## Computed volume per atom and density of selected crystals that contain arsenic

We calculated the volume per atom and density of 10 crystals that contain arsenic with PET-MAD-S 1.6+D3(BJ), using UPET. The results are collected in the table. Mind that the mean atomic mass is not calculated here. It is fixed by the chemical formula.

```
crystal,volume per atom (Å³),density (g/cm³),mean atomic mass (u)
GaIn2SbAs2 (P3m1),28.119,5.62,95.16
GaIn2SbAs2 (Imm2),28.101,5.62,95.16
K4Ag2BiAs (Amm2),31.603,4.31,82.00
Ga2InAs3 (Cm),24.304,5.45,79.84
Al3GaBiAs3 (R3m),24.630,4.93,73.05
AlInAs2 (R3m),25.192,4.81,72.91
ZnSiAsP (I2_12_12_1),19.851,4.17,49.84
Al2Ga3AsP4 (Cm),20.538,3.73,46.20
Al3As2P (I-4m2),21.776,3.33,43.63
Al3As2P (Imm2),21.780,3.33,43.63
```

The 4 crystals that contain phosphorus have a mean density of 3.64 g/cm³. For the others, the mean is 5.12 g/cm³. There is a tendency for the mean atomic mass to be higher when the density is higher. Compare Al3GaBiAs3 with K4Ag2BiAs. The density of Al3GaBiAs3 is higher (4.93 g/cm³ against 4.31 g/cm³), while its mean atomic mass is lower (73.05 u against 82.00 u), contrary to the tendency. The volume per atom of K4Ag2BiAs is 31.603 Å³, that of Al3GaBiAs3 only 24.630 Å³. This difference accounts for the lower density of K4Ag2BiAs, despite its heavier atoms, because density is the mean atomic mass divided by the volume per atom.